This table covers 9 films with (010) faces. Their surface energy, minimum direct gap and electron affinity come from PBEsol calculations run in VASP 6.6.1.

| crystal | crystal structure | film | surface energy (J/m²) | minimum direct gap (eV) | electron affinity (eV) |
|---|---|---|---|---|---|
| ZrTiS4(010) | P2_1/m | 7.3 Å | 0.739 | 1.018 | 5.067 |
| Al2GaP3(010) | Imm2 | 5.8 Å | 1.080 | 0.672 | 5.067 |
| Al4GaAsP4(010) | Cm | 7.8 Å | 0.910 | 1.425 | 4.406 |
| BiSb3Te5Se(010) | Cm | 8.5 Å | 0.390 | 0.871 | 4.056 |
| BaAg2SnSe4(010) | I222 | 3.7 Å | 0.249 | 1.880 | 3.863 |
| GeSnS2(010) | Cm | 7.8 Å | 0.229 | 0.933 | 3.847 |
| AlGa2In2P5(010) | Imm2 | 4.0 Å | 0.652 | 1.602 | 3.805 |
| SbPO4(010) | P2_1/m | 7.3 Å | 0.160 | 4.205 | 3.052 |
| Rb4PdPtC4(010) | C2/m | 8.0 Å | 0.370 | 0.768 | 1.825 |

The surface energy ranges from 0.160 J/m² for SbPO4(010) to 1.080 J/m² for Al2GaP3(010). Crystals with a larger electron affinity mostly have a higher surface energy as well. Compare BaAg2SnSe4(010) with AlGa2In2P5(010): the electron affinity is 3.863 eV against 3.805 eV, while the surface energy is 0.249 J/m² against 0.652 J/m², so BaAg2SnSe4(010) has the lower surface energy despite the larger electron affinity. For GeSnS2(010), the electron affinity is 3.847 eV and the surface energy 0.229 J/m². For AlGa2In2P5(010), these are 3.805 eV and 0.652 J/m², close in the first but not in the second.